Longitudinal speed of sound, formation energy, elastic constant C13 and elastic constant C33 for crystals that contain oxygen

For 15 crystals that contain oxygen, longitudinal speed of sound, formation energy, elastic constant C13 and elastic constant C33 were calculated with MACE-MPA-0, using MACE 0.3.16.

| crystal | longitudinal speed of sound (km/s) | formation energy (eV/atom) | C13 (GPa) | C33 (GPa) |
|---|---|---|---|---|
| Ba3Hf2SnO9 (P-3m1) | 5.92 | -3.141 | 90 | 268.5 |
| TiO2 (rutile) | 9.02 | -3.180 | 139 | 436.9 |
| MgBe3O4 (I-42m) | 10.13 | -2.763 | 134 | 215.3 |
| GaInO3 (R-3) | 6.31 | -1.835 | 105 | 269.1 |
| ZrTaPb2O6 (P4/mmm) | 5.01 | -2.388 | 102 | 260.7 |
| CuPbO2 (P4/mmm) | 4.16 | -0.860 | 63 | 127.7 |
| Sr3Hf2TaO9 (P4/mmm) | 6.16 | -3.363 | 82 | 337.4 |
| Ga6O (R-3m) | 3.78 | -0.406 | 22 | 58.9 |
| CaLaPO (R-3m) | 5.11 | -2.139 | 51 | 101.1 |
| LuYO3 (P3m1) | 5.32 | -3.702 | 104 | 191.8 |
| InCuO2 (P6_3/mmc) | 5.00 | -1.276 | 84 | 278.1 |
| BaCaSn2O6 (P4/mmm) | 6.42 | -2.281 | 78 | 266.6 |
| GdLuO3 (P-3m1) | 4.74 | -3.667 | 103 | 195.9 |
| BaPbO2 (R-3m) | 2.80 | -1.556 | 29 | 126.7 |
| LuScTi2O6 (P-3m1) | 6.71 | -3.349 | 120 | 238.2 |

The longitudinal speed of sound and the elastic constant C13 tend to rise together: a higher longitudinal speed of sound mostly comes with a higher elastic constant C13. The trend fails for BaCaSn2O6 against GdLuO3. Longitudinal speed of sound: 6.42 km/s and 4.74 km/s. Elastic constant C13: 78 GPa and 103 GPa. So BaCaSn2O6 has the higher longitudinal speed of sound, yet its elastic constant C13 is lower. Of all crystals here, MgBe3O4 has the highest longitudinal speed of sound and BaPbO2 the lowest.